The following table covers 12 crystals of four elements and gives their effective electron masses as calculated with RPBE in Quantum ESPRESSO 7.5. The crystal structures come from an earlier relaxation with PBEsol. The calculations do not produce the mean atomic mass. The formula determines it.

| crystal | structure | mean atomic mass (u) | electron mass (mₑ) |
|---|---|---|---|
| Cs2Ca2BrCl5 | Cmmm | 60.31 | 0.75 |
| Sc2GaInO6 | R3 | 37.04 | 0.51 |
| K2Ca2BrCl5 | Cmmm | 41.55 | 0.47 |
| ZrTiGe2O6 | I4mm | 38.03 | 0.44 |
| ScAlBi2O6 | R3m | 58.59 | 0.41 |
| Sr2TiPbO6 | I4/m | 52.63 | 0.40 |
| Mg4SiSnO8 | F-43m | 26.57 | 0.35 |
| MgAlInO4 | R3m | 32.87 | 0.32 |
| Ba2ZrSnO6 | P4/mmm | 58.06 | 0.32 |
| ScAlInN3 | Cm | 38.13 | 0.32 |
| SiGeSn2O8 | I-4 | 38.84 | 0.22 |
| Zn3HgSeS3 | P3m1 | 71.49 | 0.13 |

At 0.75 mₑ, the effective electron mass of Cs2Ca2BrCl5 is the largest in the set. Zn3HgSeS3 has the smallest, 0.13 mₑ. In this set the effective electron mass does not follow the mean atomic mass in any clear way.